Results for films with (11-20) faces that contain nitrogen: surface energy and mean nearest-neighbour distance

We calculated the surface energy and mean nearest-neighbour distance of 7 films with (11-20) faces that contain nitrogen with PET-OMat-S, using UPET, and collected the results in this table.

| crystal | crystal structure | film | surface energy (J/m²) | mean nearest-neighbour distance (Å) |
|---|---|---|---|---|
| Ga3AlN4(11-20) | P3m1 | 6.3 Å | 1.78 | 1.8741 |
| ZrHfVN3(11-20) | P3m1 | 4.7 Å | 2.34 | 2.0504 |
| Ti2CN(11-20) | R-3m | 7.6 Å | 3.04 | 2.0551 |
| NbMoN2(11-20) | P-6m2 | 5.9 Å | 1.48 | 2.0646 |
| InN(11-20) | wurtzite | 3.6 Å | 1.06 | 2.0749 |
| WN(11-20) | WC type | 9.9 Å | 1.76 | 2.1562 |
| In3As2N(11-20) | P3m1 | 4.0 Å | 0.24 | 2.3597 |

There is a general tendency here: the mean nearest-neighbour distance is mostly smaller where the surface energy is higher. Compare Ti2CN(11-20) with Ga3AlN4(11-20). Although the surface energy of Ti2CN(11-20) is higher (3.04 J/m² against 1.78 J/m²), its mean nearest-neighbour distance is larger, at 2.0551 Å against 1.8741 Å. At 2.3597 Å, the mean nearest-neighbour distance of In3As2N(11-20) is the largest mean nearest-neighbour distance here. The smallest mean nearest-neighbour distance is that of Ga3AlN4(11-20), at 1.8741 Å.